## Computed mean nearest-neighbour distance, maximum zone-centre phonon frequency without LO shift and minimum optical phonon frequency: crystals that contain carbon

For 17 crystals that contain carbon, mean nearest-neighbour distance, maximum zone-centre phonon frequency without LO shift and minimum optical phonon frequency were calculated with HSE06+D3(BJ) in the unnamed code and are tabulated below. Only the mean atomic mass is not a calculated quantity, as it is set by the formula.

```
crystal,structure,mean nearest-neighbour distance (Å),"max. phonon at Γ, no LO shift (cm⁻¹)",mean atomic mass (u),min. optical phonon at Γ (cm⁻¹)
C4S3Br4,P-1,1.708,1464,42.2,23.70
SnH9C3I,P2_1/m,1.282,3182,20.8,26.19
C4S3F4,P-1,1.474,1581,20.0,29.07
CdH6C2,P2_1/c,1.206,3148,15.8,21.31
C5F4,P2_1/c,1.331,1724,15.1,19.12
PH2C8OF3,P-1,1.298,3254,13.5,30.50
H9C14I,Pnma,1.173,3223,12.7,19.03
CuH12C4N20F2,P4nc,1.202,3601,11.3,40.04
H3C8NOF2,P2_1/c,1.215,3528,11.1,38.01
H3C8N2O2,P2_1,1.199,3287,10.6,23.21
H3C4S,P2_1/c,1.195,3267,10.4,33.36
H5C9Cl,P-1,1.206,3236,9.9,24.18
H4C9N2O,C2/m,1.197,3217,9.8,46.87
H5C5N3O,P-1,1.142,3638,8.8,55.88
H10C15O2,P-1,1.145,3258,8.2,36.08
H4C4NO,C2/c,1.114,3329,8.2,58.89
H5C7,P2_1,1.136,3241,7.4,31.85
```

The highest maximum zone-centre phonon frequency without LO shift belongs to H5C5N3O (3638 cm⁻¹), the lowest to C4S3Br4 (1464 cm⁻¹). Crystals whose maximum zone-centre phonon frequency without LO shift is higher tend to have a higher minimum optical phonon frequency as well. This does not hold for H3C8N2O2 and H4C9N2O. Although H3C8N2O2 has the higher maximum zone-centre phonon frequency without LO shift (3287 cm⁻¹ against 3217 cm⁻¹), its minimum optical phonon frequency of 23.21 cm⁻¹ is lower than the 46.87 cm⁻¹ of H4C9N2O. In a further exception, the maximum zone-centre phonon frequency without LO shift of H9C14I is higher than that of C4S3F4, 3223 cm⁻¹ against 1581 cm⁻¹, while its minimum optical phonon frequency is lower, 19.03 cm⁻¹ against 29.07 cm⁻¹. H9C14I and H10C15O2 have nearly the same maximum zone-centre phonon frequency without LO shift (3223 cm⁻¹, 3258 cm⁻¹) but clearly different minimum optical phonon frequencies (19.03 cm⁻¹, 36.08 cm⁻¹). Such calculations do not establish that each crystal can be made, and some of them exist only on paper.